For this report, 10 crystals that contain vanadium were studied. Their band gap on the k-point mesh, maximum atomic spin moment and volume per atom, as calculated with PBE+U in VASP, are shown in the table. A gap below 0.1 eV counts as zero. The column with the mean atomic mass follows from the formula alone and is not a calculated result.

```json
[
  {"crystal": "La3VPbO8", "structure": "Cmcm", "gap on the k-point mesh (eV)": 2.78, "max. spin moment of an atom (μB)": 0.00, "mean atomic mass (u)": 61.76, "volume per atom (Å³)": 16.4},
  {"crystal": "VWO4", "structure": "Pna2_1", "gap on the k-point mesh (eV)": 1.11, "max. spin moment of an atom (μB)": 1.91, "mean atomic mass (u)": 49.80, "volume per atom (Å³)": 11.3},
  {"crystal": "Cs2KVF6", "structure": "R-3m", "gap on the k-point mesh (eV)": 2.62, "max. spin moment of an atom (μB)": 1.89, "mean atomic mass (u)": 46.98, "volume per atom (Å³)": 19.7},
  {"crystal": "Ba4CaV5O15", "structure": "P4/m", "gap on the k-point mesh (eV)": 0.12, "max. spin moment of an atom (μB)": 1.02, "mean atomic mass (u)": 43.36, "volume per atom (Å³)": 12.6},
  {"crystal": "BaSrV2O7", "structure": "Immm", "gap on the k-point mesh (eV)": 0.43, "max. spin moment of an atom (μB)": 0.00, "mean atomic mass (u)": 39.89, "volume per atom (Å³)": 13.4},
  {"crystal": "LuVMn6O12", "structure": "C2/m", "gap on the k-point mesh (eV)": 0.37, "max. spin moment of an atom (μB)": 3.99, "mean atomic mass (u)": 37.38, "volume per atom (Å³)": 10.7},
  {"crystal": "Rb2LiVF6", "structure": "R-3m", "gap on the k-point mesh (eV)": 2.56, "max. spin moment of an atom (μB)": 1.89, "mean atomic mass (u)": 34.28, "volume per atom (Å³)": 14.7},
  {"crystal": "CsK2V8O17", "structure": "Cm", "gap on the k-point mesh (eV)": 0.78, "max. spin moment of an atom (μB)": 1.84, "mean atomic mass (u)": 31.81, "volume per atom (Å³)": 13.4},
  {"crystal": "Na2VCdF7", "structure": "Imma", "gap on the k-point mesh (eV)": 2.46, "max. spin moment of an atom (μB)": 1.89, "mean atomic mass (u)": 31.12, "volume per atom (Å³)": 15.0},
  {"crystal": "LiVOF3", "structure": "P2_1", "gap on the k-point mesh (eV)": 1.51, "max. spin moment of an atom (μB)": 1.08, "mean atomic mass (u)": 21.81, "volume per atom (Å³)": 12.5}
]
```

There is a general tendency for the volume per atom and the band gap on the k-point mesh to rise together, so a larger volume per atom usually comes with a larger band gap on the k-point mesh. BaSrV2O7 departs from this tendency: its volume per atom is larger than that of LiVOF3 (13.4 Å³ against 12.5 Å³), yet its band gap on the k-point mesh is smaller (0.43 eV against 1.51 eV). The 7 crystals that contain oxygen have a mean band gap on the k-point mesh of 1.01 eV, while the others have a mean band gap on the k-point mesh of 2.55 eV.

It should be kept in mind that these calculations cannot tell whether every one of these crystals can be made. Some of them exist only on paper.